Using GPAW 26.7.0 at the PBEsol level, we computed the maximum shift of a host atom, defect formation energy and density of states near the Fermi level of 7 germanium interstitials. The table collects these results.

```
crystal   crystal structure                             defect  max. shift of a host atom (Å)  defect formation energy (eV)  DOS within 0.4 eV of the Fermi level (states/eV per atom)
Ba5Ge3               P4/ncc  Ge interstitial, cell of 33 atoms                            1.1                           1.5                                                       0.65
Si3GeSn2               P3m1  Ge interstitial, cell of 25 atoms                            1.8                           2.2                                                       0.21
SiGe                   Iba2  Ge interstitial, cell of 33 atoms                            0.9                           2.3                                                       0.26
Ge7C                  P-3m1  Ge interstitial, cell of 49 atoms                            2.0                          −0.7                                                       0.15
Si7Ge                    R3  Ge interstitial, cell of 33 atoms                            1.0                           1.6                                                       0.24
Ge3Sn                 P-4m2  Ge interstitial, cell of 33 atoms                            0.1                           2.5                                                       0.26
SiGe2Sn                 R3m  Ge interstitial, cell of 29 atoms                            1.6                           2.2                                                       0.17
```

Of the crystals in the table, the Ge interstitial in Ge3Sn has the highest defect formation energy, 2.5 eV, and the Ge interstitial in Ge7C has the lowest, −0.7 eV. Compare the maximum shift of a host atom with the defect formation energy: where the first is larger, the second is usually lower. The tendency does not hold for the Ge interstitial in Si3GeSn2 and the Ge interstitial in Ba5Ge3. The maximum shift of a host atom of the Ge interstitial in Si3GeSn2 is larger, 1.8 Å against 1.1 Å, but its defect formation energy, 2.2 eV, is higher than that of the Ge interstitial in Ba5Ge3, 1.5 eV. If we take only the 3 crystals that contain tin, we find a mean defect formation energy of 2.3 eV, compared with 1.2 eV for all others.

The defects are neutral, and their energies are for atoms exchanged with the pure elements.